Calculated with PW91 in FLEUR MaX-R8.1, the density of states near the Fermi level and Fermi velocity of 14 crystals that contain silicon are collected in the table below. All calculations start from structures relaxed with PBEsol. The mean atomic mass is not a calculated result but follows from the formula.

```
crystal    structure  DOS within 0.2 eV of the Fermi level (states/eV per atom)  mean Fermi velocity (×10⁵ m/s)  mean atomic mass (u)
SiGe       NiAs type                                                        0.4                          11.051                  50.4
HfSi            Cmmm                                                        0.4                           5.201                 103.3
SiGe2         I4/mmm                                                        0.4                          11.890                  57.8
ZrSi            Cmmm                                                        0.5                           4.814                  59.7
NiSi     zinc blende                                                        0.5                           8.522                  43.4
LaPd2Si         R-3m                                                        0.5                           5.710                  95.0
NiSi       rock salt                                                        0.6                           8.113                  43.4
TiVSi2          Immm                                                        0.6                           4.121                  38.7
TiVSiGe           Pm                                                        0.7                           3.370                  49.9
Nb2SiC          R-3m                                                        0.7                           4.822                  56.5
ZrVSi2        P4/mmm                                                        0.8                           2.943                  49.6
NbCrSi          P3m1                                                        0.9                           3.297                  57.7
V2SiC           R-3m                                                        1.0                           2.856                  35.5
TiSi2       fluorite                                                        1.1                           3.541                  34.7
```

As a rule, a higher Fermi velocity goes with a lower density of states near the Fermi level in this table, though not in every case. One exception is NiSi (zinc blende): its Fermi velocity is higher than that of HfSi (8.522 ×10⁵ m/s against 5.201 ×10⁵ m/s), yet its density of states near the Fermi level is higher (0.5 states/eV per atom against 0.4 states/eV per atom).

Of the crystals in the table, 3 contain germanium. Their mean Fermi velocity is 8.770 ×10⁵ m/s, while the remaining ones average 4.904 ×10⁵ m/s. Fermi velocity ranges from 2.856 ×10⁵ m/s for V2SiC to 11.890 ×10⁵ m/s for SiGe2.